# Computed elastic constant C13, elastic constant C12, formation energy and elastic constant C44 for a set of crystals that contain selenium

The following table contains the calculated elastic constant C13, elastic constant C12, formation energy and elastic constant C44 for 9 crystals that contain selenium. All values were obtained with PBE+D3(BJ) in the unnamed plane-wave code.

```
crystal      structure  C13 (GPa)  C12 (GPa)  formation energy (eV/atom)  C44 (GPa)
SnTeSe            P3m1       49.4         40                     -0.2154          3
WMoSe4           P-6m2       13.0         39                     -0.6202         23
W2Mo2TeSe6S       P3m1       13.0         39                     -0.5922         23
WSnSeS3           P3m1       24.3         38                     -0.4321          8
Mo2TeSe3         P-3m1       14.0         37                     -0.5567         23
PtW3Se6S2         P3m1       17.2         34                     -0.4642         20
Al3Ga5Se8         P3m1       10.0         25                     -0.6018          9
Zr3PtSe8         P-3m1       17.0         24                     -1.0180         14
TeSe3           P3_121       29.9         12                      0.0107         34
```

In most cases, a higher formation energy was accompanied by a higher elastic constant C13. Compared with Zr3PtSe8, W2Mo2TeSe6S had a higher formation energy (-0.5922 eV/atom against -1.0180 eV/atom) but a lower elastic constant C13 (13.0 GPa against 17.0 GPa), contrary to the trend. Among these crystals, the formation energy reached its maximum of 0.0107 eV/atom for TeSe3 and its minimum of -1.0180 eV/atom for Zr3PtSe8.